# Results for crystals of the Cu3Au type: density of states near the Fermi level, Fermi velocity and volume per atom

This brief records the density of states near the Fermi level, Fermi velocity and volume per atom calculated for 9 crystals of the Cu3Au type. All values came from PBEsol calculations run in VASP.

| crystal | DOS within 0.2 eV of the Fermi level (states/eV per atom) | mean Fermi velocity (×10⁵ m/s) | volume per atom (Å³) |
|---|---|---|---|
| Li3Ti | 1.8 | 1.18 | 17.609 |
| ErGa3 | 2.3 | 1.36 | 18.083 |
| Ni3Sn | 0.7 | 1.50 | 12.441 |
| Ta3Ni | 1.2 | 3.56 | 16.010 |
| Ta3Hg | 1.2 | 3.93 | 17.884 |
| PdRu3 | 1.2 | 5.19 | 13.582 |
| Al3Co | 0.4 | 5.51 | 13.314 |
| IrRu3 | 0.9 | 6.68 | 13.527 |
| AlAu3 | 0.3 | 10.84 | 16.474 |

Of all entries, ErGa3 gave the largest volume per atom (18.083 Å³) and Ni3Sn the smallest (12.441 Å³). Where the density of states near the Fermi level was higher, the volume per atom was usually larger too. Against this, IrRu3 had a higher density of states near the Fermi level than AlAu3 (0.9 states/eV per atom and 0.3 states/eV per atom), while its volume per atom was smaller (13.527 Å³ and 16.474 Å³).